### Calculated mean nearest-neighbour distance, density and band gap for crystals that contain potassium

Below are 8 crystals that contain potassium. For each one, the table shows the mean nearest-neighbour distance, density and band gap that come out of our PBE calculations in GPAW 26.7.0. PBE tends to overestimate volumes a little, and that pushes the densities slightly below measured values.

```json
[
  {"crystal": "KYPt2Sb2", "structure": "Pmm2", "mean nearest-neighbour distance (Å)": 2.819, "density (g/cm³)": 8.67, "band gap (eV)": 0.000},
  {"crystal": "CsK3Hg4Sb4", "structure": "P2/m", "mean nearest-neighbour distance (Å)": 3.174, "density (g/cm³)": 5.63, "band gap (eV)": 0.000},
  {"crystal": "K2Ge2CS", "structure": "P3m1", "mean nearest-neighbour distance (Å)": 2.555, "density (g/cm³)": 3.43, "band gap (eV)": 0.000},
  {"crystal": "KBa2PCl2", "structure": "P-6m2", "mean nearest-neighbour distance (Å)": 3.210, "density (g/cm³)": 3.26, "band gap (eV)": 1.379},
  {"crystal": "K3PBr6", "structure": "Fm-3m", "mean nearest-neighbour distance (Å)": 2.923, "density (g/cm³)": 2.83, "band gap (eV)": 2.546},
  {"crystal": "K5Sr2As3", "structure": "I4/mmm", "mean nearest-neighbour distance (Å)": 3.394, "density (g/cm³)": 2.69, "band gap (eV)": 0.210},
  {"crystal": "K5Na3O4", "structure": "P-43m", "mean nearest-neighbour distance (Å)": 2.666, "density (g/cm³)": 2.29, "band gap (eV)": 1.644},
  {"crystal": "K3P", "structure": "P6_3/mmc", "mean nearest-neighbour distance (Å)": 3.310, "density (g/cm³)": 1.72, "band gap (eV)": 0.236}
]
```

Density and band gap tend to pull in opposite directions here: a higher density usually comes with a smaller band gap. Compare K3PBr6 with K3P. With 2.83 g/cm³ against 1.72 g/cm³, K3PBr6 has the higher density, yet its band gap of 2.546 eV comes out larger than the 0.236 eV we find for K3P. Among these crystals, 3 contain phosphorus. Their band gap averages 1.387 eV, compared with 0.371 eV for the others.